### Comparison of band gaps across crystals that contain iodine

The table below lists the band gaps of 15 crystals that contain iodine, as calculated with PBEsol in GPAW 26.7.0. The geometries were taken from an earlier relaxation carried out with PBE. Unlike the other columns, the mean atomic mass is obtained from the formula alone and was not calculated.

| crystal | band gap (eV) | mean atomic mass (u) |
|---|---|---|
| CsTlI2 (P-3m1) | 2.74 | 147.8 |
| Cs4In3TlI8 (P-3m1) | 2.31 | 131.0 |
| Cs4ZrSnI12 (R-3m) | 0.59 | 125.8 |
| CaBiI (Fmmm) | 0.00 | 125.3 |
| Cs2InCuI6 (Fm-3m) | 0.00 | 120.6 |
| PbIF (P4/nmm) | 2.23 | 117.7 |
| Pb3As4P2I4 (P3m1) | 0.00 | 114.7 |
| NaCuHgI4 (P222) | 0.85 | 113.5 |
| Cs2Pb2I3F3 (Pmm2) | 2.51 | 111.8 |
| Ta2Se8I (I422) | 0.00 | 101.9 |
| V2Se8I (I422) | 0.00 | 78.2 |
| Mn2PI (R-3m) | 0.36 | 66.9 |
| NiHI (P6_3/mmc) | 0.00 | 62.2 |
| RbS4I (F-43m) | 0.00 | 56.8 |
| InI3O9 (P6_3) | 2.75 | 49.2 |

If NaCuHgI4 is compared with Cs2Pb2I3F3, the values of mean atomic mass, 113.5 u and 111.8 u, are seen to be close, while those of band gap, 0.85 eV and 2.51 eV, are not. For the crystals listed here, the band gap cannot be predicted from the mean atomic mass in any clear way.

The band gaps from PBEsol are, as a rule, smaller than measured band gaps. These calculations say nothing about whether each crystal can be made. Some of the crystals considered exist only on paper.